Effective electron mass and bulk modulus for a set of crystals that contain aluminium

The table below lists the calculated effective electron mass and bulk modulus of 8 crystals that contain aluminium. All values were obtained with rev-vdW-DF2 in VASP.

| crystal | structure | electron mass (mₑ) | bulk modulus (GPa) |
|---|---|---|---|
| AlBCO | P3m1 | 0.51 | 98 |
| Al2TeSe | P3m1 | 0.50 | 27 |
| AlSiPS | P3m1 | 0.50 | 37 |
| AlGePS | P3m1 | 0.47 | 36 |
| Mg2Al2Te2S3 | P-3m1 | 0.34 | 36 |
| AlGaIn2Te4 | P3m1 | 0.27 | 23 |
| AlN | P-6m2 | 0.21 | 104 |
| AlSb | wurtzite | 0.15 | 51 |

In this table, the bulk modulus and the effective electron mass show no clear relation to each other.